**Crystals of space group Pmmm: Fermi velocity and density**

We calculated Fermi velocity and density for 10 crystals of space group Pmmm. The method was PBEsol. The program was VASP. The results are listed below.

| crystal | mean Fermi velocity (×10⁵ m/s) | density (g/cm³) |
|---|---|---|
| CoNiPt2 | 3.2 | 16.376 |
| FePdPt2 | 3.6 | 16.218 |
| InCuAu2 | 11.2 | 14.326 |
| Ni3Au | 2.0 | 12.794 |
| NiRhRu2 | 3.3 | 11.874 |
| CuAgPdSn | 8.8 | 10.382 |
| NbCoCuAg | 3.5 | 9.697 |
| CdCu3 | 10.6 | 9.389 |
| TiCu2Mo | 3.7 | 8.381 |
| AlCo2Ni | 2.0 | 7.704 |

The density ranges from 7.704 g/cm³ for AlCo2Ni to 16.376 g/cm³ for CoNiPt2. In this table, density and Fermi velocity show no clear relation.